The following table presents the ionisation energy, surface energy and minimum direct gap of 8 films that contain mercury, as calculated with r2SCAN using GPAW.

| crystal | crystal structure | film | ionisation energy (eV) | surface energy (J/m²) | minimum direct gap (eV) |
|---|---|---|---|---|---|
| ZnHg2Te3(010) | Imm2 | 13.8 Å | 5.191 | 0.16 | 0.97 |
| Hg2TeSe(11-20) | R3m | 6.9 Å | 5.303 | 0.18 | 0.96 |
| HgCdTe2(11-20) | P3m1 | 9.2 Å | 5.472 | 0.18 | 1.51 |
| Mg4HgTe5(100) | I-4 | 15.3 Å | 5.817 | 0.59 | 1.02 |
| ZnHgSe2(11-20) | R3m | 4.1 Å | 5.865 | 0.20 | 2.00 |
| MgHgSe2(11-20) | R3m | 10.7 Å | 5.941 | 0.36 | 1.54 |
| CdHgSeS(11-20) | P3m1 | 8.5 Å | 6.038 | 0.26 | 1.57 |
| Cd2HgS3(11-20) | P3m1 | 8.3 Å | 6.086 | 0.38 | 1.65 |

Of all the entries, ZnHgSe2(11-20) shows the largest minimum direct gap (2.00 eV), while Hg2TeSe(11-20) shows the smallest minimum direct gap (0.96 eV). As a rule, though with some deviations, the crystals whose minimum direct gap is larger are also those whose ionisation energy is higher. A counterexample is provided by ZnHgSe2(11-20) and CdHgSeS(11-20). With a minimum direct gap of 2.00 eV, ZnHgSe2(11-20) exceeds the 1.57 eV of CdHgSeS(11-20) in this respect, yet its ionisation energy is lower: 5.865 eV, as opposed to 6.038 eV for CdHgSeS(11-20). The 4 crystals that contain tellurium have a mean minimum direct gap of 1.11 eV, while the remaining crystals have a mean of 1.69 eV.